This table summarizes basal-plane product of resistivity and mean free path, elastic constant C11, basal-plane Drude plasma energy and heat capacity at 300 K of 9 crystals that contain ruthenium, as computed at the PBEsol level with VASP.

```
crystal    structure  basal-plane product of resistivity and mean free path (×10⁻¹⁶ Ω m²)  C11 (GPa)  basal-plane Drude plasma energy (eV)  isobaric heat capacity at 300 K (J/(K·mol of atoms))
IrRu           P-3m1                                                                 4.90        661                                  8.39                                                  24.2
RhRu           P-3m1                                                                 4.44        567                                  8.00                                                  24.1
RuMo         WC type                                                                 5.36        474                                  7.65                                                  24.5
HfPtRuSi2      I-4m2                                                                16.26        328                                  4.38                                                  22.6
TiAlNiRu        P4mm                                                                12.02        320                                  4.28                                                  23.1
CaRu2P2       I4/mmm                                                                20.29        313                                  3.88                                                  22.5
LaRu2P2       I4/mmm                                                                19.54        310                                  3.74                                                  22.8
RuO2          rutile                                                                11.93        314                                  3.65                                                  18.4
BaRu2As2      I4/mmm                                                                24.40        181                                  3.20                                                  23.9
```

A higher basal-plane Drude plasma energy mostly goes with a higher elastic constant C11, though not in every case. An exception is CaRu2P2, whose basal-plane Drude plasma energy of 3.88 eV exceeds that of RuO2 (3.65 eV), yet whose elastic constant C11 (313 GPa) is lower than that of RuO2 (314 GPa). With 661 GPa, the elastic constant C11 of IrRu is the highest in the set. At the other end, BaRu2As2 has 181 GPa.